The 20 crystals that contain indium in the following table were each treated with PBEsol in VASP, and the table shows the calculated Poisson's ratio and effective electron mass. These results do not show whether each crystal can be made, and a number of them are purely hypothetical.

| crystal | structure | Poisson's ratio | electron mass (mₑ) |
|---|---|---|---|
| In2CdSe4 | I-4 | 0.2743 | 0.1 |
| Al3GaIn2As3P3 | Cm | 0.2746 | 0.1 |
| AlGaIn2N4 | P3m1 | 0.3031 | 0.1 |
| ScAlIn2N4 | R-3m | 0.2591 | 0.5 |
| Al3In2BN6 | P1 | 0.2674 | 0.3 |
| GaIn2P3 | P3m1 | 0.2793 | 0.1 |
| Y2ScInN4 | R-3m | 0.2498 | 0.4 |
| Y3ScIn2N6 | Pmmm | 0.2269 | 0.1 |
| MgTiAlInN4 | P3m1 | 0.3355 | 0.8 |
| Al3In2As4P | Imm2 | 0.2821 | 0.1 |
| YIn2N3 | Immm | 0.2642 | 0.1 |
| Sc2AlIn3N6 | C2/m | 0.2578 | 0.2 |
| ScGa2In3N6 | C2/m | 0.2739 | 0.1 |
| Al2GaInO6 | R3 | 0.2926 | 0.3 |
| InB3N4 | P-43m | 0.2697 | 0.9 |
| LiInSe2 | P-4m2 | 0.3295 | 0.2 |
| Ga2In3P5 | C2 | 0.2690 | 0.1 |
| AlGa2InO6 | R3 | 0.2997 | 0.3 |
| Na3Y2InS6 | C2/m | 0.2458 | 0.5 |
| AlInB2N4 | P3m1 | 0.3442 | 0.5 |

The effective electron mass and the Poisson's ratio do not appear to be related in any clear way for these crystals.